The table below covers 11 films that contain oxygen. Its columns give the surface energy and mean nearest-neighbour distance. None of these values was measured. They come from MACE-MPA-0 calculations in MACE 0.3.16.

```
crystal         crystal structure    film  surface energy (J/m²)  mean nearest-neighbour distance (Å)
Sc2TaNbO8(010)               Cmmm  10.4 Å                    0.5                                2.001
ZrTiPb2O6(010)               Amm2  12.0 Å                    0.6                                2.042
VGeO4(100)                   Cmmm   9.5 Å                    0.8                                1.873
HfTiO4(100)                  C2/m  10.2 Å                    0.9                                1.952
MgZnCdO3(100)                Imm2   6.7 Å                    1.0                                1.983
AlAuO2(11-20)                R-3m   4.3 Å                    1.3                                1.895
Sc2O3(11-20)                  R-3  10.7 Å                    1.3                                2.044
ZrO2(010)                  Pca2_1  10.2 Å                    1.4                                2.091
Al2SiO5(001)                 Cmcm  13.6 Å                    1.5                                1.778
IrO2(100)                P4_2/mnm   4.5 Å                    1.6                                1.971
MgSn2O5(001)                 Cmcm   5.1 Å                    1.7                                1.985
```

The mean nearest-neighbour distance and the surface energy do not follow each other in any clear way in this set.